## Crystals of three elements: minimum direct gap and formation energy

Here we give calculated minimum direct gap and formation energy for 10 crystals of three elements. All values come from LDA runs in Quantum ESPRESSO.

```
crystal            minimum direct gap (eV)  formation energy (eV/atom)
MgSiO3 (C2/m)                          5.0                       −3.16
LiNbO3 (R3c)                           3.5                       −2.92
ZrGeO4 (P2_1)                          3.4                       −2.83
HfTiO4 (Pmc2_1)                        3.2                       −3.48
RbLiS (P4/nmm)                         3.0                       −1.35
NaICl2 (R-3m)                          2.2                       −1.10
TiSi7C8 (P3m1)                         1.6                       −0.23
GeSn5N8 (Pm)                           0.4                        0.00
CaAu2Se4 (I4_1/a)                      0.4                       −0.61
Ga3PN2 (Imm2)                          0.3                       −0.52
```

In this set, the formation energy is highest for GeSn5N8 (0.00 eV/atom) and lowest for HfTiO4 (−3.48 eV/atom). Crystals with a larger minimum direct gap tend to have a lower formation energy. LiNbO3 runs against this trend: its minimum direct gap is larger than that of HfTiO4 (3.5 eV against 3.2 eV), yet its formation energy, at −2.92 eV/atom, is higher than the −3.48 eV/atom of HfTiO4. Averaged over the 4 entries that contain oxygen, the formation energy is −3.10 eV/atom. For the rest it is −0.64 eV/atom.